The following table gives calculated values for 8 films with (100) faces that contain silicon: the density of states near the Fermi level and work function, obtained with vdW-DF-C09 in SIESTA 5.4.2. All crystal structures had first been relaxed with PBE, and the calculations start from these.

| crystal | crystal structure | film | DOS within 0.2 eV of the Fermi level (states/eV per atom) | work function (eV) |
|---|---|---|---|---|
| LaCoSi(100) | P4/nmm | 6.1 Å | 0.9 | 2.646 |
| TiSi(100) | Pnma | 13.1 Å | 0.5 | 2.836 |
| ZrHfSi4(100) | Pmma | 3.7 Å | 0.6 | 4.143 |
| Ti2Si3Ge(100) | C2 | 6.4 Å | 0.6 | 4.167 |
| NbPd2MoSi2(100) | Pmn2_1 | 7.4 Å | 0.7 | 4.384 |
| CoNiSi2(100) | Pmn2_1 | 6.3 Å | 0.5 | 4.640 |
| NiIrSi2(100) | Pmn2_1 | 5.2 Å | 0.4 | 4.768 |
| NiSi(100) | Pnma | 10.4 Å | 0.4 | 4.804 |

On the whole, the work function and the density of states near the Fermi level move in opposite directions: where the work function is larger, the density of states near the Fermi level is mostly lower. Compare NbPd2MoSi2(100) with TiSi(100): the work function is larger for NbPd2MoSi2(100) (4.384 eV) than for TiSi(100) (2.836 eV), while the density of states near the Fermi level of NbPd2MoSi2(100) (0.7 states/eV per atom) is higher than that of TiSi(100) (0.5 states/eV per atom). This is an exception to the tendency. Among the crystals, 3 contain nickel. Their mean density of states near the Fermi level is 0.4 states/eV per atom, while the other crystals have a mean of 0.7 states/eV per atom.